### Calculated minimum direct gaps of crystals of four elements

For 12 crystals of four elements we have calculated the minimum direct gaps with HSE06, using VASP, and the results are collected in the following table. The crystal structures had been relaxed beforehand with another method, PBEsol. One column stands apart: the mean atomic mass is fixed by the formula and is not a result of the calculations.

| crystal | structure | mean atomic mass (u) | minimum direct gap (eV) |
|---|---|---|---|
| NaSbTeSe | P3m1 | 88 | 0.598 |
| Bi4PBrO4 | C2/m | 101 | 0.857 |
| Cs4NiPdSb4 | C2/m | 118 | 1.415 |
| BaGeCO | P3m1 | 59 | 1.991 |
| Ba2GeSnO6 | P4/mmm | 56 | 2.108 |
| MgScS2I | I-4m2 | 52 | 3.296 |
| SiGe2SnO8 | Pmmm | 35 | 3.462 |
| BaSrTi2O6 | P4mm | 42 | 3.637 |
| BaSrTi2O6 | Pm | 42 | 3.724 |
| CaTi2PbO6 | R3m | 44 | 3.903 |
| Cs2NaYBr6 | Fm-3m | 86 | 5.526 |
| MgCdC2O6 | R-3 | 26 | 6.592 |

Of all the crystals in the table, MgCdC2O6 has the largest minimum direct gap, 6.592 eV, and NaSbTeSe the smallest, 0.598 eV. A higher mean atomic mass mostly goes together with a smaller minimum direct gap in this table, although some crystals depart from this. One departure from the rule is found in Cs2NaYBr6, whose mean atomic mass of 86 u is higher than the 35 u of SiGe2SnO8, while its minimum direct gap of 5.526 eV is larger than the 3.462 eV of SiGe2SnO8.